# Young's modulus, density and volume per atom of crystals of three elements

Here are 10 crystals of three elements with their Young's modulus, density and volume per atom. The values were calculated with MACE-MPA-0+D3(BJ), using MACE. The mean atomic mass is fixed by the formula, so it is not something the calculations produced.

\begin{tabular}{lrrrrr}
\hline
crystal & structure & Young's modulus (GPa) & mean atomic mass (u) & density (g/cm³) & volume per atom (Å³) \\
\hline
CsRbO2 & Pmmm & 17.65 & 62.6 & 4.19 & 24.8 \\
SbAsI6 & R3 & 23.61 & 119.8 & 5.29 & 37.6 \\
SiGe3S8 & I-42m & 29.12 & 41.9 & 3.21 & 21.7 \\
Ga3In5Te8 & P3m1 & 33.17 & 112.8 & 5.70 & 32.8 \\
Sn4Se5S3 & Cm & 49.02 & 80.5 & 5.50 & 24.3 \\
YInN2 & P-4m2 & 76.37 & 57.9 & 5.62 & 17.1 \\
Zr3GeO8 & C222 & 109.68 & 39.5 & 4.79 & 13.7 \\
YIn4N5 & Immm & 233.89 & 61.8 & 7.83 & 13.1 \\
Si3GeC4 & P-43m & 359.23 & 25.6 & 3.97 & 10.7 \\
Si3GeO8 & P2/m & 461.42 & 23.7 & 4.72 & 8.3 \\
\hline
\end{tabular}

On the whole, the Young's modulus goes down as the volume per atom goes up: where the volume per atom is larger, the Young's modulus is mostly lower. Compare SbAsI6 with CsRbO2: the volume per atom is 37.6 Å³ for SbAsI6 and 24.8 Å³ for CsRbO2, so SbAsI6 has the larger volume per atom. Even so, its Young's modulus of 23.61 GPa is higher than the 17.65 GPa of CsRbO2. The Young's modulus is highest for Si3GeO8 (461.42 GPa) and lowest for CsRbO2 (17.65 GPa).